Elastic constant C12, density of states near the Fermi level and Grüneisen parameter for a set of crystals that contain indium

Below are the elastic constant C12, density of states near the Fermi level and Grüneisen parameter of 13 crystals that contain indium, all calculated in Quantum ESPRESSO at the PBEsol level.

| crystal | structure | C12 (GPa) | DOS within 0.2 eV of the Fermi level (states/eV per atom) | Grüneisen parameter at 300 K |
|---|---|---|---|---|
| InAu3 | Cu3Au type | 134 | 0.31 | 4.157 |
| InPd | CsCl type | 128 | 0.35 | 2.955 |
| HfInAu2 | Heusler | 142 | 0.31 | 2.542 |
| ZrInAu2 | Heusler | 137 | 0.34 | 2.487 |
| HfInAg2 | Heusler | 121 | 0.35 | 2.209 |
| InNi3N | Pm-3m | 150 | 0.39 | 2.101 |
| LiIn2Rh | Heusler | 92 | 0.36 | 2.013 |
| In2Pt | antifluorite | 90 | 0.38 | 1.925 |
| Li2InAu | F-43m | 58 | 0.30 | 1.689 |
| Li2InAg | F-43m | 48 | 0.32 | 1.523 |
| Li2InRh | F-43m | 73 | 0.35 | 1.389 |
| LaIn | CsCl type | 49 | 0.59 | 1.382 |
| LiInSn | half-Heusler | 29 | 0.07 | 1.279 |

Of all entries, InNi3N has the highest elastic constant C12, at 150 GPa, while LiInSn has the lowest, at 29 GPa. In most pairs of crystals, the one with the higher elastic constant C12 also has the larger Grüneisen parameter.

InNi3N goes against this: its elastic constant C12 is higher than that of InPd (150 GPa against 128 GPa), yet its Grüneisen parameter is smaller (2.101 against 2.955). The 5 crystals that contain lithium have a mean elastic constant C12 of 60 GPa, the others one of 119 GPa.